Calculated band gaps of crystals that contain sodium

Here we look at 14 crystals that contain sodium. Their band gaps, as listed below, are results of calculations with PBE+D4, performed in CP2K. The geometry of each crystal was fixed in advance by a relaxation with PBEsol. Unlike the other columns, the mean atomic mass does not come from the calculations but from the formula of each crystal.

```
crystal,structure,mean atomic mass (u),band gap (eV)
NaLi2F3,P2_1/m,16,7.531
NaLi2F3,P-3m1,16,7.502
Na3LiF4,Pm-3m,19,6.665
NaLiCl2,Amm2,25,4.961
KNaH2O2,Pm,16,2.941
K2NaGaCl6,Fm-3m,38,2.793
RbNaLi2O2,Pmn2_1,26,1.696
Na7LiO4,C2/m,19,1.351
Na3As2PBr2,Fmm2,51,0.654
NaCuH2O2,Pm,20,0.637
NaCuCl2,Amm2,39,0.565
NaCu3Ag2Cl6,P31m,54,0.545
Na3As2PCl2,Fmm2,40,0.000
NaAgH2O2,Pm,27,0.000
```

It is useful to divide the table into two groups. For the 3 crystals that contain fluorine, the mean band gap is 7.233 eV. For the other crystals it is 1.468 eV. Broadly speaking, the mean atomic mass decreases as the band gap increases in this set, so that a larger band gap generally means a lower mean atomic mass. The tendency does not hold for every pair. Compare K2NaGaCl6 and NaCuH2O2: K2NaGaCl6 has the larger band gap (2.793 eV against 0.637 eV), while its mean atomic mass is higher (38 u against 20 u).

With PBE+D4, calculated band gaps tend to be smaller than measured values.